Sheets that contain tellurium: calculated energy above the bulk, band gap and mean nearest-neighbour distance

The table lists the energy above the bulk, band gap and mean nearest-neighbour distance of 11 sheets that contain tellurium, as calculated with rev-vdW-DF2 in VASP.

| crystal | form | energy above the bulk (J/m²) | band gap (eV) | mean nearest-neighbour distance (Å) |
|---|---|---|---|---|
| Ga2InTeSe2 | single layer | 0.25 | 1.10 | 2.5531 |
| WMoTe2Se2 | 3 layers | 0.34 | 1.02 | 2.6044 |
| Sb4Te4SeS | single layer | 0.39 | 0.86 | 2.9098 |
| AlInTeSe | 2 layers | 0.25 | 0.47 | 2.6618 |
| HfPt3Te4Se4 | 2 layers | 0.46 | 0.00 | 2.6158 |
| Ga2TeS | 4 layers | 0.31 | 0.00 | 2.4868 |
| VMoTe4 | single layer | 0.43 | 0.00 | 2.6885 |
| In2Te3 | 3 layers | 0.41 | 0.00 | 2.9602 |
| ZrTiTe4 | single layer | 0.42 | 0.00 | 2.8111 |
| TiPtTe2Se2 | 2 layers | 0.40 | 0.00 | 2.5815 |
| Ge3TeSeS | 3 layers | 1.21 | 0.00 | 2.6510 |

In most cases, the crystals with a higher energy above the bulk are those with a smaller band gap. One exception concerns WMoTe2Se2 and AlInTeSe. The energy above the bulk is higher for WMoTe2Se2 (0.34 J/m²) than for AlInTeSe (0.25 J/m²), while the band gap of WMoTe2Se2, at 1.02 eV, is larger than that of AlInTeSe, at 0.47 eV.